**Calculated mean nearest-neighbour distance, density and formation energy for crystals of space group Cmmm**

I ran 13 crystals of space group Cmmm through VASP at the PBE level. The table gives their mean nearest-neighbour distance, density and formation energy. The mean atomic mass column comes straight from the formula, not from the calculations.

| crystal | mean nearest-neighbour distance (Å) | density (g/cm³) | mean atomic mass (u) | formation energy (eV/atom) |
|---|---|---|---|---|
| TiSnO4 | 2.00 | 5.48 | 38.4 | -2.3228 |
| MgPdF4 | 2.05 | 4.43 | 34.5 | -2.2066 |
| VCrS2O2 | 2.06 | 4.17 | 33.2 | -1.2977 |
| MnZnCl4 | 2.46 | 3.21 | 43.7 | -1.0668 |
| CaZnAl8Co2 | 2.50 | 3.53 | 36.6 | -0.3456 |
| Al6CoRh5 | 2.56 | 7.69 | 61.3 | -0.9908 |
| ZrHfTi4V2Si8 | 2.59 | 5.44 | 49.2 | -0.4320 |
| LiZn | 2.64 | 4.08 | 36.2 | -0.1994 |
| NbWSi4 | 2.66 | 7.58 | 64.8 | -0.4088 |
| Cu2AuPdSn2 | 2.69 | 10.30 | 111.3 | -0.1786 |
| TaAl4W | 2.74 | 8.22 | 78.8 | 0.0123 |
| Y2MgNiCu | 2.77 | 5.11 | 64.9 | -0.3331 |
| HfNb | 2.95 | 11.30 | 135.7 | 0.1262 |

Crystals with a higher density mostly have a higher mean atomic mass as well. It's a tendency, not a rule. Compare MgPdF4 with MnZnCl4. MgPdF4 has a higher density (4.43 g/cm³ against 3.21 g/cm³). Its mean atomic mass, though, is lower: 34.5 u against 43.7 u. MnZnCl4 comes out less dense than MgPdF4. Its atoms are heavier, but its volume per atom is larger: 22.606 Å³ against 12.913 Å³. That is the whole reason. For density, HfNb is at the top with 11.30 g/cm³. MnZnCl4 is at the bottom with 3.21 g/cm³.